Bismuth-doped crystals: density of states near the Fermi level and substitution energy

For each of 8 bismuth-doped crystals, the table gives density of states near the Fermi level and substitution energy. These are PBEsol results obtained with the unnamed code.

| crystal | crystal structure | defect | DOS within 0.4 eV of the Fermi level (states/eV per atom) | substitution energy (eV) |
|---|---|---|---|---|
| Mg2Pd3Si | R-3m | Bi-doped, cell of 24 atoms | 0.29 | 1.823 |
| CaCu2O3 | Pmmn | Bi-doped, cell of 48 atoms | 0.31 | 4.124 |
| TiPtTe2Se2 | – | Bi-doped, sheet, cell of 24 atoms | 0.41 | 0.873 |
| MgAu2Sn2Pb | R3m | Bi-doped, cell of 24 atoms | 0.38 | 0.016 |
| Cu3SbSe4 | Pmn2_1 | Bi-doped, cell of 32 atoms | 0.43 | 0.904 |
| NiSi2 | fluorite | Bi-doped, cell of 24 atoms | 0.32 | 2.902 |
| NbW2S6 | – | Bi-doped, sheet, cell of 45 atoms | 0.34 | 2.297 |
| Cu2GeS3 | Imm2 | Bi-doped, cell of 30 atoms | 0.28 | 0.740 |

Of the crystals listed, Bi-doped CaCu2O3 has the highest substitution energy and Bi-doped MgAu2Sn2Pb the lowest. No clear connection between density of states near the Fermi level and substitution energy is apparent here.

The energies given are for neutral defects, with the pure elements as the source and sink of exchanged atoms.